Crystals that contain yttrium: Poisson's ratio, volume per atom and shear modulus

Below are Poisson's ratio, volume per atom and shear modulus of 11 crystals that contain yttrium. The values come from PET-OMat-S calculations run in UPET.

```
crystal           structure  Poisson's ratio  volume per atom (Å³)  shear modulus (GPa)
YScN2                  Imma             0.20                13.178                  129
Lu5Y2GaN8            P4/mmm             0.20                13.442                  124
YAl4N5                 R-3m             0.23                 9.636                  140
LiYTe2                 R-3m             0.25                28.837                   19
Y2ScIn5N8                Pm             0.26                13.294                   89
YAlIn2N4               C2/m             0.27                12.391                   87
Y3Sc3FeP2              Amm2             0.28                21.093                   34
YAl8Ru4              I4/mmm             0.28                15.982                   68
YAlInN3                P3m1             0.30                12.066                   81
YTiO3      cubic perovskite             0.38                11.815                   45
GdYPt2Pb2               R3m             0.41                25.924                   14
```

As a rule, the Poisson's ratio is lower in crystals whose shear modulus is higher. YAlInN3 and LiYTe2 go against this tendency. YAlInN3 has the higher shear modulus (81 GPa against 19 GPa), yet its Poisson's ratio is higher: 0.30 against 0.25. For the 6 crystals that contain nitrogen, the mean Poisson's ratio comes to 0.24. The other crystals give 0.32.